# Results for crystals of space group P3m1 that contain iridium: formation energy and net spin moment per atom

Using GPAW 26.7.0 at the PBE level, I obtained the formation energy and net spin moment per atom of 8 crystals of space group P3m1 that contain iridium, as listed below. The column of mean atomic mass needs no calculation, since the formula determines it.

```
crystal    formation energy (eV/atom)  net moment per atom (μB)  mean atomic mass (u)
NiCu2Ir                         0.089                      0.20                  94.5
Cu3Pt2Ir                        0.008                      0.11                 128.8
Ni2Cu3Ir                        0.076                      0.20                  83.4
Fe2NiIr                         0.085                      1.24                  90.7
Co3IrRu3                        0.082                      0.65                  96.0
Co2Ir                           0.044                      0.00                 103.4
Co3Ir2Ru                        0.080                      0.82                 110.4
Al3CoNiIr                      −0.685                      0.16                  65.1
```

The formation energy is highest for NiCu2Ir, with 0.089 eV/atom, and lowest for Al3CoNiIr, with −0.685 eV/atom. Crystals with a higher formation energy mostly have a larger net spin moment per atom as well. The tendency does not hold for NiCu2Ir and Co3Ir2Ru: although the formation energy of NiCu2Ir (0.089 eV/atom) is higher than that of Co3Ir2Ru (0.080 eV/atom), the net spin moment per atom of NiCu2Ir (0.20 μB) is smaller than that of Co3Ir2Ru (0.82 μB). A further exception is Co2Ir against Al3CoNiIr: Co2Ir has the higher formation energy (0.044 eV/atom versus −0.685 eV/atom), but its net spin moment per atom is smaller, at 0.00 μB compared with 0.16 μB.